# Crystals of space group P3m1, calculated elastic constant C44, transverse speed of sound and elastic constant C11

The table lists 17 crystals of space group P3m1 with their elastic constant C44, transverse speed of sound and elastic constant C11, calculated with PET-OMat-S in UPET.

```
crystal      C44 (GPa)  transverse speed of sound (km/s)  C11 (GPa)
CdPbTeSe           2.1                             0.757      39.22
CdAg2Au           25.9                             1.357     106.64
CdGePN            26.4                             2.666     129.41
CuAuPd2           38.3                             1.813     209.91
Al2CS             38.6                             4.746     218.66
Ga2BSbAs2         39.0                             2.920     134.06
CuAgIr            41.2                             2.173     321.54
Cu3AgPt2          43.4                             2.116     278.45
Al3CoNiIr         47.6                             2.485     299.57
Ti2VSiC4          59.7                             4.100     278.14
TiTa3Co8          69.8                             2.826     361.34
NiCuRu            76.6                             3.031     361.13
Ta3NbC2           84.0                             2.871     412.87
ZrHf2TiC2N2       96.5                             3.669     440.61
NbMoSiC          150.6                             3.644     286.03
Ta2CrMoP4        172.9                             3.649     282.60
HfCrWC3          195.2                             3.690     473.49
```

The elastic constant C11 and the elastic constant C44 tend to increase together. An exception is TiTa3Co8: its elastic constant C11 is higher than that of Ta2CrMoP4 (361.34 GPa against 282.60 GPa), yet its elastic constant C44 is lower (69.8 GPa against 172.9 GPa). The 3 crystals that contain cadmium have a mean elastic constant C44 of 18.1 GPa, the others one of 82.4 GPa. The elastic constant C11 of Ti2VSiC4 (278.14 GPa) is close to that of Ta2CrMoP4 (282.60 GPa). Their elastic constants C44, 59.7 GPa and 172.9 GPa, differ clearly.